## Crystals that contain zirconium: mean nearest-neighbour distances

For 16 crystals that contain zirconium, the mean nearest-neighbour distances were calculated with PBE, using Quantum ESPRESSO 7.5. The results are collected in the table that follows. The mean atomic mass is included for reference. It depends only on the formula and not on any calculation.

```
crystal             mean atomic mass (u)  mean nearest-neighbour distance (Å)
YZr2Hf (Pmm2)                     112.46                                 3.19
Zr2Co2BiSb (P-4m2)                105.18                                 2.66
ZrHfCN (P3m1)                      73.93                                 2.30
ZrTi (C2/m)                        69.55                                 2.99
Zr2HfCN2 (P3m1)                    66.83                                 2.29
Zr2Si3Sb (C2/m)                    64.74                                 2.62
ZrHfSi4 (Pmma)                     63.68                                 2.58
ZrRuN2 (R-3m)                      55.08                                 2.20
ZrHf2GeO8 (Amm2)                   54.07                                 1.97
ZrC (NiAs type)                    51.62                                 2.35
ScZrCu2Si4 (P4mm)                  46.95                                 2.55
Zr2HfTiO8 (Cmm2)                   44.73                                 2.03
ZrTi3Nb2N6 (P3m1)                  42.06                                 2.16
ZrTi2MoC4 (C2/m)                   41.37                                 2.18
SrCaZrTiO6 (P4/n)                  36.28                                 2.09
ZrTiH4 (C2/m)                      23.85                                 1.95
```

Crystals with a larger mean nearest-neighbour distance tend, on the whole, to have a higher mean atomic mass as well. The trend fails for ZrTi2MoC4 against ZrHf2GeO8: ZrTi2MoC4 leads in mean nearest-neighbour distance (2.18 Å against 1.97 Å), but its mean atomic mass is lower (41.37 u against 54.07 u). The mean nearest-neighbour distance ranges from 1.95 Å for ZrTiH4 to 3.19 Å for YZr2Hf. Similar mean nearest-neighbour distances of 2.66 Å and 2.62 Å conceal a clear difference in mean atomic mass between Zr2Co2BiSb and Zr2Si3Sb: 105.18 u compared with 64.74 u.